Here we look at 11 films with (110) faces. Their ionisation energy, electron affinity and band gap were calculated with PBE+D3 in Quantum ESPRESSO and are given in the table. All structures used here had first been relaxed with PBEsol.

| crystal | crystal structure | film | ionisation energy (eV) | electron affinity (eV) | band gap (eV) |
|---|---|---|---|---|---|
| In2PN(110) | – | 8 Å, N at the surface | 4.806 | 4.589 | 0.22 |
| In2SbP(110) | – | 8 Å, Sb at the surface | 4.212 | 3.708 | 0.50 |
| GeSn(110) | zinc blende | 10.8 Å, H-capped | 4.426 | 3.912 | 0.51 |
| InAs(110) | zinc blende | 10.8 Å | 4.828 | 4.166 | 0.66 |
| MgGeAs2(110) | I-42d | 10.6 Å | 5.176 | 4.269 | 0.91 |
| AgCl(110) | rock salt | 9.6 Å | 5.432 | 4.525 | 0.91 |
| AlAs(110) | zinc blende | 16.1 Å | 5.311 | 4.340 | 0.97 |
| SnSe2(110) | I-42d | 10.2 Å | 5.885 | 4.753 | 1.13 |
| In2AsP(110) | – | 8 Å, As at the surface | 4.908 | 3.761 | 1.15 |
| InP(110) | – | 8 Å, P at the surface | 5.218 | 3.893 | 1.32 |
| LiH(110) | rock salt | 18.3 Å | 4.314 | 1.382 | 2.93 |

Crystals with a higher ionisation energy mostly have a larger electron affinity as well. InP(110) and In2PN(110) go against this. Although InP(110) has the higher ionisation energy of the two, 5.218 eV against 4.806 eV, its electron affinity is smaller, 3.893 eV against 4.589 eV. In2AsP(110) and GeSn(110) are another exception: In2AsP(110) has the higher ionisation energy (4.908 eV against 4.426 eV), yet its electron affinity is smaller, at 3.761 eV compared with 3.912 eV. SnSe2(110) has the highest ionisation energy here, 5.885 eV, while In2SbP(110) has the lowest ionisation energy, 4.212 eV.